## Results for crystals of three elements: bulk modulus, density, shear modulus and minimum optical phonon frequency

The bulk modulus, density, shear modulus and minimum optical phonon frequency of 10 crystals of three elements were computed with PET-OMat-S. UPET was used for all runs, and the table shows the results.

```
crystal    structure  bulk modulus (GPa)  density (g/cm³)  shear modulus (GPa)  min. optical phonon at Γ (cm⁻¹)
MnWB8           P2/m               238.3              6.8               204.48                            127.2
HfNb5C5           Cm               221.5              8.4               146.75                            159.5
Co6MoSi6      P6/mmm               213.8              6.8               135.51                            -73.8
ZrHfSi4         F222               123.5              6.4                83.93                            128.7
Ti5Al4Cu      P4/mmm               111.0              4.3                55.01                             80.0
Ir3RuSi8        C2/m               181.8              8.0                46.06                             71.5
Cr3Mo3Pb2        R32               117.0             10.9                39.75                             65.8
Ni3Cu3Sb2       Pmm2               132.1              9.2                37.67                             89.5
CuAuSn2         Pnnm                75.0              9.5                34.41                             50.7
In5As3P2         R3m                51.6              5.0                28.14                             33.3
```

Across these crystals, the shear modulus says little about the density. The density is highest for Cr3Mo3Pb2 (10.9 g/cm³) and lowest for Ti5Al4Cu (4.3 g/cm³). Negative entries in the phonon table mark imaginary frequencies. Where one appears, the structure is not stable in this form.